Densities of crystals of space group P3m1

This table covers 9 crystals of space group P3m1. Listed are densities, calculated at the rev-vdW-DF2 level with VASP. Mean atomic mass comes directly from the chemical formula, not from the calculations. Some of these crystals exist only on paper. Calculations of this kind cannot show whether all of them can be made.

```
crystal,mean atomic mass (u),density (g/cm³)
Hg2SnTe2Se,142.3,8.501
GaInGe2Te5,107.5,6.323
GaInSb2,107.0,5.457
Al2CuGeTe5,92.0,6.011
MoTeS,85.2,6.633
TaMo3Se4S4,76.1,6.480
Si5Ge3PbC3,50.1,5.216
Al2In2AsN3,50.1,5.197
InB3P2N2,29.7,3.538
```

Density and mean atomic mass tend to rise together: where density is higher, mean atomic mass is usually higher. TaMo3Se4S4 and GaInSb2 run against this tendency. TaMo3Se4S4 has the higher density, 6.480 g/cm³ against 5.457 g/cm³, yet its mean atomic mass is lower: 76.1 u against 107.0 u.

Density is mean atomic mass over volume per atom. For GaInSb2 the mean atomic mass is higher than for TaMo3Se4S4, but the volume per atom is larger as well, 32.566 Å³ against 19.494 Å³. That makes GaInSb2 the less dense of the two. Of the crystals, 4 contain tellurium. Their density averages 6.867 g/cm³, against 5.178 g/cm³ for the remainder.